The table lists the change in volume per atom and distance to the site's neighbours of 9 point defects in crystals that contain silicon, calculated with PET-OMAD-S in UPET.

| crystal | crystal structure | defect | change in volume (%) | mean distance to neighbours (Å) |
|---|---|---|---|---|
| WMoSi4 | P2_1/m | 6.25% Bi | 4.2 | 2.75 |
| Ti3TaSi4 | Pmmm | 6.25% Sn | 2.3 | 2.88 |
| WMoSi2Ge2 | Amm2 | 25% Hf | 2.0 | 2.71 |
| Ti2PtIrSi4 | Pm | 12.5% Sc | 1.0 | 2.66 |
| NbSiC2 | P-4m2 | B-doped, cell of 32 atoms | 1.0 | 2.07 |
| TiCoNiSi3 | R3m | Sc-doped, −1% biaxial strain in the (0001) plane, cell of 24 atoms | 1.0 | 2.63 |
| VCoSi | I-4m2 | Nb-doped, −1% biaxial strain in the (001) plane, cell of 24 atoms | 0.9 | 2.37 |
| SrAg2Si2 | I4/mmm | La-doped, cell of 25 atoms | -0.6 | 3.32 |
| Zr2Si | I4/mcm | 25% Ta | -4.6 | 3.13 |

With 4.2 %, WMoSi4 with 6.25% Bi has the largest change in volume per atom of all entries, whereas the change in volume per atom of Zr2Si with 25% Ta, -4.6 %, is the smallest. Within this set, the distance to the site's neighbours gives no useful indication of the change in volume per atom.